The following table gives maximum atomic spin moment and formation energy for 17 crystals of space group P3m1. Each value is a calculated one. The method is PBE, and the program is CP2K.

| crystal | max. spin moment of an atom (μB) | formation energy (eV/atom) |
|---|---|---|
| NiRu | 0.000 | 0.1530 |
| MgCd2Cu3O6 | 0.000 | −0.8711 |
| TiCo6Si3Ge3 | 0.156 | −0.3162 |
| Ti5TaC4 | 0.276 | −0.7063 |
| Al3CoNiIr | 0.835 | −0.6812 |
| LaTiO3 | 1.065 | −2.8166 |
| In2CoSn | 1.087 | 0.2376 |
| VSi4SnC4 | 2.402 | 0.3135 |
| ZrHfCrN3 | 2.453 | −1.4076 |
| ZrCrMoN3 | 2.772 | −0.8113 |
| MnFePd | 3.707 | 0.0384 |
| MnNiPI | 3.854 | −0.1603 |
| MnCdPI | 4.281 | −0.1670 |
| MnZn4S5 | 4.735 | −0.8208 |
| MnCd4S5 | 4.782 | −0.7018 |
| MnCdS2 | 4.799 | −0.6746 |
| MnHgS2 | 4.837 | −0.4240 |

Crystals that contain manganese number 7. On average their maximum atomic spin moment is 4.428 μB, against 1.105 μB for the others. The maximum atomic spin moment and the formation energy appear unrelated in this table.